# Calculated work function and density of states near the Fermi level of films that contain antimony

This table gives the work function and density of states near the Fermi level of 10 films that contain antimony. All values were calculated with r2SCAN+SOC using the unnamed plane-wave code. All calculations used structures that had previously been relaxed with r2SCAN.

| crystal | crystal structure | film | work function (eV) | DOS within 0.2 eV of the Fermi level (states/eV per atom) |
|---|---|---|---|---|
| Sc2Sb(101) | P4/nmm | 14.7 Å | 2.76 | 1.1 |
| Zr2Sb(100) | I4/mmm | 4.1 Å | 3.62 | 1.3 |
| ThSbTe(100) | P4/nmm | 6.6 Å | 3.67 | 0.4 |
| Zr6ZnSb2(10-10) | P-62m | 6.6 Å | 3.68 | 1.3 |
| SrCu2Sb2(110) | P4/nmm | 4.5 Å | 3.94 | 0.4 |
| Nb2SbC(11-20) | P6_3/mmc | 5.0 Å | 4.07 | 0.7 |
| AuSnSb(001) | P2_13 | 10.0 Å | 4.45 | 0.3 |
| In3SbTe2(100) | Immm | 8.6 Å | 4.50 | 0.3 |
| InAu3Sb2(110) | I4/mmm | 5.6 Å | 4.53 | 0.6 |
| Sb3Te2(10-11) | R-3m | 10.9 Å | 4.83 | 0.3 |

The work function and the density of states near the Fermi level mostly move in opposite directions in this table: a larger work function usually goes with a lower density of states near the Fermi level. For Nb2SbC(11-20) and ThSbTe(100), the trend is reversed: Nb2SbC(11-20) has the larger work function of the two (4.07 eV and 3.67 eV), but the density of states near the Fermi level of Nb2SbC(11-20) (0.7 states/eV per atom) is higher than that of ThSbTe(100) (0.4 states/eV per atom). Another exception concerns InAu3Sb2(110) and AuSnSb(001). Although the work function of InAu3Sb2(110) is larger (4.53 eV compared with 4.45 eV), its density of states near the Fermi level (0.6 states/eV per atom) is higher than that of AuSnSb(001) (0.3 states/eV per atom). Although their work functions are almost equal, at 3.62 eV for Zr2Sb(100) and 3.67 eV for ThSbTe(100), the density of states near the Fermi level differs clearly: 1.3 states/eV per atom against 0.4 states/eV per atom.